**Computed density, elastic constant C33 and shear modulus of crystals of space group P4/mmm that contain ruthenium**

The table lists density, elastic constant C33 and shear modulus for 11 crystals of space group P4/mmm that contain ruthenium. We compute every value with SevenNet-l3i5, running SevenNet 0.13.0.

```
crystal     density (g/cm³)  C33 (GPa)  shear modulus (GPa)
TaCo2Ru                12.6     245.82                   46
Co2NiRu3               11.0     374.47                   58
NiRuGe2                 9.5     168.90                   21
NbAlRu2                 9.0     413.78                   68
Ba2TaRuO6               7.9     222.84                   75
Al2NiRu                 6.8     210.94                   41
RbLaRu2O6               6.7     249.09                   64
KLaRu2O6                6.2     251.08                   59
NaLaRu2O6               6.1     248.02                   45
SrCaRu2O6               5.7     219.35                   51
TiCo2RuSi8              4.7     199.55                   34
```

The elastic constant C33 runs from 168.90 GPa for NiRuGe2 up to 413.78 GPa for NbAlRu2. Shear modulus and elastic constant C33 tend to move together here: a higher shear modulus usually comes with a higher elastic constant C33. Compare Ba2TaRuO6 with Co2NiRu3. With 75 GPa against 58 GPa, Ba2TaRuO6 has the higher shear modulus, yet its elastic constant C33 of 222.84 GPa comes out lower than the 374.47 GPa we find for Co2NiRu3. The shear modulus doesn't separate Co2NiRu3 from KLaRu2O6 (58 GPa against 59 GPa), but the elastic constant C33 does: 374.47 GPa against 251.08 GPa.